Let's start with the table. It holds the volume per atom, bulk modulus, Poisson's ratio and elastic constant C44 of 9 crystals that contain boron, all computed with PET-OMAD-S in UPET.

```
crystal    structure  volume per atom (Å³)  bulk modulus (GPa)  Poisson's ratio  C44 (GPa)
B4PN3          P-43m                   7.3                 280            0.168      278.1
VB2           P6/mmm                   7.7                 283            0.176      234.8
HfNb3B8       P6/mmm                   9.2                 255            0.199      229.7
BaB6           Pm-3m                  10.9                 148            0.125      129.5
MgSnB2O6         R-3                   9.6                 146            0.250       68.0
BAsO4            I-4                  11.6                  54            0.181       52.3
InB2SbP2        P3m1                  17.8                  91            0.274       45.5
Ga2BSbAs2       P3m1                  21.0                  74            0.252       37.3
GaAg2BSe4        I-4                  21.4                  67            0.382       16.2
```

If you sort by elastic constant C44, the volume per atom tends to drop as you go along. It is a tendency, not a strict rule. One pair that breaks the pattern is BaB6 and MgSnB2O6. The elastic constant C44 of BaB6 is 129.5 GPa and that of MgSnB2O6 is 68.0 GPa, yet the volume per atom of BaB6, 10.9 Å³, is larger than the 9.6 Å³ of MgSnB2O6. The elastic constant C44 is highest for B4PN3 (278.1 GPa) and lowest for GaAg2BSe4 (16.2 GPa).